We calculated the density of states near the Fermi level and maximum atomic spin moment of 8 films with (110) faces with LDA (VWN), using FLEUR, and collected the results in the table. Before these calculations, the structures had been relaxed with a different method, PBE.

```
crystal       crystal structure                    film  DOS within 0.2 eV of the Fermi level (states/eV per atom)  max. spin moment of an atom (μB)
NiPt(110)                P4/mmm                   5.8 Å                                                       1.88                             0.825
FeRu(110)             CsCl type                  10.5 Å                                                       1.50                             2.765
Fe2NiRu(110)             P4/mmm                   4.2 Å                                                       1.84                             2.806
FeCo(110)             CsCl type                  12.1 Å                                                       0.75                             2.834
MnSb4(110)                    –  8 Å, Sb at the surface                                                       0.59                             3.317
MnBiSb3(110)                  –  8 Å, Bi at the surface                                                       0.66                             3.458
MnFeNi2(110)               Pmmm                   8.3 Å                                                       0.88                             3.564
MnAlAu2(110)            Heusler                   4.5 Å                                                       0.53                             4.104
```

In most cases a crystal with a larger maximum atomic spin moment than another has a lower density of states near the Fermi level. An exception is MnFeNi2(110): its maximum atomic spin moment is larger than that of MnSb4(110) (3.564 μB against 3.317 μB), yet its density of states near the Fermi level is higher (0.88 states/eV per atom against 0.59 states/eV per atom).

A similar maximum atomic spin moment does not mean a similar density of states near the Fermi level. Fe2NiRu(110) and FeCo(110) have a maximum atomic spin moment of 2.806 μB and 2.834 μB, but a density of states near the Fermi level of 1.84 states/eV per atom and 0.75 states/eV per atom. Mean density of states near the Fermi level: 0.67 states/eV per atom for the 4 crystals that contain manganese, 1.49 states/eV per atom for all others.